Using Quantum ESPRESSO with PBE, we obtained the surface energy, density of states near the Fermi level and net spin moment per atom of 21 films with (001) faces, listed below.

\begin{tabular}{lrrrrr}
\hline
crystal & crystal structure & film & surface energy (J/m²) & DOS within 0.2 eV of the Fermi level (states/eV per atom) & net moment per atom (μB) \\
\hline
Ti3Al2Cu(001) & P2/m & 20.4 Å & 1.75 & 0.97 & 0.15 \\
Fe2MoB4(001) & Immm & 18.9 Å & 2.35 & 0.52 & 0.30 \\
VO2(001) & C2/m & 12.3 Å & 0.36 & 0.45 & 0.33 \\
NiPd(001) & Pmmn & 16.2 Å & 1.59 & 1.71 & 0.57 \\
Mn2Ru3(001) & Immm & 13.3 Å & 2.72 & 1.31 & 0.62 \\
Fe2SiGe(001) & P2\_1 & 13.8 Å & 1.78 & 0.81 & 0.71 \\
MnS2(001) & Pa-3 & 8.3 Å & 0.72 & 0.55 & 0.76 \\
FeMo2(001) & Fmmm & 6.4 Å & 2.94 & 1.03 & 0.79 \\
MnB(001) & Pnma & 6.2 Å & 3.27 & 0.74 & 0.85 \\
LaMnSi2(001) & Cmcm & 4.0 Å & 1.34 & 0.61 & 0.91 \\
FeGe(001) & P2\_13 & 7.0 Å & 1.22 & 0.79 & 0.92 \\
LiFeO2(001) & I4\_1/amd & 6.3 Å & 0.48 & 0.36 & 1.02 \\
MnTe2(001) & Pa-3 & 6.4 Å & 0.24 & 0.85 & 1.21 \\
Co4Ir(001) & C2/m & 10.7 Å & 2.62 & 1.30 & 1.55 \\
MnFe2(001) & Fmmm & 18.1 Å & 2.53 & 1.20 & 1.77 \\
Cs2Mo(001) & Pnma & 6.3 Å & 0.11 & 0.93 & 1.79 \\
Co(001) & Fd-3m & 4.3 Å & 2.44 & 1.38 & 1.83 \\
Fe2Ni(001) & I4/mmm & 5.6 Å & 2.51 & 1.02 & 2.12 \\
MnO(001) & rock salt & 11.1 Å & 0.52 & 0.29 & 2.45 \\
Fe4Co(001) & I4/mmm & 21.4 Å & 2.61 & 0.81 & 2.45 \\
Fe(001) & bcc & 5.7 Å & 2.49 & 1.33 & 2.79 \\
\hline
\end{tabular}

Across these crystals, the net spin moment per atom gives little guide to the density of states near the Fermi level. The net spin moment per atom ranges from 0.15 μB for Ti3Al2Cu(001) to 2.79 μB for Fe(001).